Computed elastic constant C44, Young's modulus and Poisson's ratio for crystals with the bcc structure

For 12 crystals with the bcc structure I computed the elastic constant C44, Young's modulus and Poisson's ratio with PET-OMat-S. The calculations were carried out in UPET, and the table summarizes the results.

```
crystal  C44 (GPa)  Young's modulus (GPa)  Poisson's ratio
Na             5.6                   7.10             0.35
Cr            95.5                 296.58             0.26
Ta            38.4                  97.26             0.41
Mo            93.2                 287.73             0.31
Sr            12.7                  14.15             0.29
Sb            18.6                  47.38             0.37
Fe            98.9                 199.93             0.23
Li             9.8                  10.32             0.37
W            137.7                 366.17             0.29
K              2.4                   4.40             0.31
V              1.2                  34.67             0.47
Tl             3.0                  10.29             0.43
```

As a rule, though not without exception, a crystal with a higher Poisson's ratio has a lower elastic constant C44 here. An exception is Ta: its Poisson's ratio of 0.41 is higher than that of K (0.31), but its elastic constant C44 is higher, 38.4 GPa compared with 2.4 GPa. In this set, the Poisson's ratio is highest for V and lowest for Fe, at 0.47 and 0.23 respectively.